This table holds the mean nearest-neighbour distance and formation energy that I calculated for 11 crystals of three elements. The calculations were done with SevenNet-l3i5 in SevenNet. The column with the mean atomic mass comes from the formulas, not from the calculations.

```
crystal   structure  mean nearest-neighbour distance (Å)  mean atomic mass (u)  formation energy (eV/atom)
TiTaW          Imma                                 2.74                137.55                     -0.0793
Nb6InPt       P-4m2                                 2.68                108.42                     -0.1969
Ga5BiSb4        R3m                                 2.68                104.46                     -0.0926
PdTeSe         C2/m                                 2.60                104.33                     -0.3179
InCuSn         P3m1                                 2.76                 99.03                      0.1127
ZrTa3Si8       Amm2                                 2.55                 71.56                     -0.4788
GaAgO2         R-3m                                 2.05                 52.40                     -1.2360
TiIn3O6          R3                                 2.08                 48.83                     -1.8608
Cr2GaC     P6_3/mmc                                 2.14                 46.43                     -0.2114
AlCuO2        I-42d                                 1.88                 30.63                     -1.8644
ScAlN2           Cm                                 1.95                 24.99                     -1.4942
```

- The formation energy and the mean nearest-neighbour distance tend to rise together: a higher formation energy usually comes with a larger mean nearest-neighbour distance.
- GaAgO2 and TiIn3O6 are an exception. GaAgO2 has the higher formation energy (-1.2360 eV/atom against -1.8608 eV/atom). Yet its mean nearest-neighbour distance is smaller, at 2.05 Å against 2.08 Å.
- Of all the crystals, InCuSn has the largest mean nearest-neighbour distance, at 2.76 Å, and AlCuO2 has the smallest, at 1.88 Å.